**Point defects in crystals that contain phosphorus: maximum atomic spin moment and maximum gap near the Fermi level**

Here 6 point defects in crystals that contain phosphorus appear with their maximum atomic spin moment and maximum gap near the Fermi level, each computed with revTPSS using VASP. A relaxation with r2SCAN provides the crystal structures used here.

```json
[
  {"crystal": "Sc2AsPO8", "crystal structure": "I-4m2", "defect": "Sc vacancy (site 1 of 2), cell of 35 atoms", "max. spin moment of an atom (μB)": 0.40, "max. gap near the Fermi level (eV)": 3.7},
  {"crystal": "NbPO5", "crystal structure": "P4/nmm", "defect": "Sn-doped, cell of 28 atoms", "max. spin moment of an atom (μB)": 0.55, "max. gap near the Fermi level (eV)": 3.2},
  {"crystal": "Al5InP6", "crystal structure": "C222", "defect": "Al vacancy (site 3 of 3), cell of 23 atoms", "max. spin moment of an atom (μB)": 0.14, "max. gap near the Fermi level (eV)": 1.0},
  {"crystal": "Al4AsP3", "crystal structure": "Pm", "defect": "Al-on-P antisite (site 1 of 3), cell of 32 atoms", "max. spin moment of an atom (μB)": 0.17, "max. gap near the Fermi level (eV)": 0.8},
  {"crystal": "ZnSnP2", "crystal structure": "I-42d", "defect": "Nb-doped, cell of 32 atoms", "max. spin moment of an atom (μB)": 0.72, "max. gap near the Fermi level (eV)": 0.4},
  {"crystal": "AlGaAsP", "crystal structure": "R3m", "defect": "P interstitial, cell of 29 atoms", "max. spin moment of an atom (μB)": 0.18, "max. gap near the Fermi level (eV)": 0.4}
]
```

We split the table: the 3 crystals that contain aluminium average 0.7 eV in maximum gap near the Fermi level, the others 2.4 eV. Sorting by the maximum gap near the Fermi level leaves the maximum atomic spin moment without any clear pattern.